### Results for crystals that contain iron: mean nearest-neighbour distance, density and net spin moment per atom

For 16 crystals that contain iron, the table gives the mean nearest-neighbour distance, density and net spin moment per atom as calculated with PBE. The calculations were run in VASP.

\begin{tabular}{lrrr}
\hline
crystal & mean nearest-neighbour distance (Å) & density (g/cm³) & net moment per atom (μB) \\
\hline
AlFeN2O8 (C2) & 1.460 & 2.91 & 0.417 \\
Mg3FeB8 (Cmmm) & 1.954 & 3.33 & 0.114 \\
MnFe2CoB4 (Pm) & 1.966 & 6.96 & 0.546 \\
GaFeNi2N (P4/mmm) & 2.052 & 7.83 & 0.409 \\
CaFeO2 (P4/mmm) & 2.075 & 4.43 & 0.775 \\
Fe5SnB2 (I4/mcm) & 2.124 & 7.57 & 1.086 \\
LiTl2FeF6 (P-3m1) & 2.187 & 5.97 & 0.500 \\
Fe6As2P (P-6) & 2.300 & 7.85 & 1.015 \\
MnFe2Co (P3m1) & 2.417 & 8.96 & 0.377 \\
MnFeCo3Ni3 (P4mm) & 2.492 & 8.58 & 1.517 \\
MnFe2Co4Ni5 (Pmm2) & 2.494 & 8.63 & 1.480 \\
FeCo2Ni2Ru (Pc) & 2.497 & 9.38 & 1.121 \\
MnFeNi9Pd (P4mm) & 2.505 & 8.93 & 1.011 \\
Fe4Co3Ni3Pd2 (P321) & 2.542 & 9.05 & 1.550 \\
Mn4Fe3CoPt4 (Pmm2) & 2.662 & 12.15 & 2.150 \\
ScMn3Fe3Sn6 (P6mm) & 2.741 & 8.01 & 1.032 \\
\hline
\end{tabular}

In this table, a larger mean nearest-neighbour distance mostly goes along with a larger net spin moment per atom. One exception is MnFe2Co compared with MnFe2CoB4: its mean nearest-neighbour distance is larger, 2.417 Å against 1.966 Å, but its net spin moment per atom of 0.377 μB is smaller than the 0.546 μB of MnFe2CoB4. The two ends of the net spin moment per atom column are Mn4Fe3CoPt4, whose value of 2.150 μB is the largest, and Mg3FeB8, whose value of 0.114 μB is the smallest. Among the crystals, 7 contain cobalt. Their mean net spin moment per atom is 1.249 μB, compared with 0.707 μB for the remaining ones.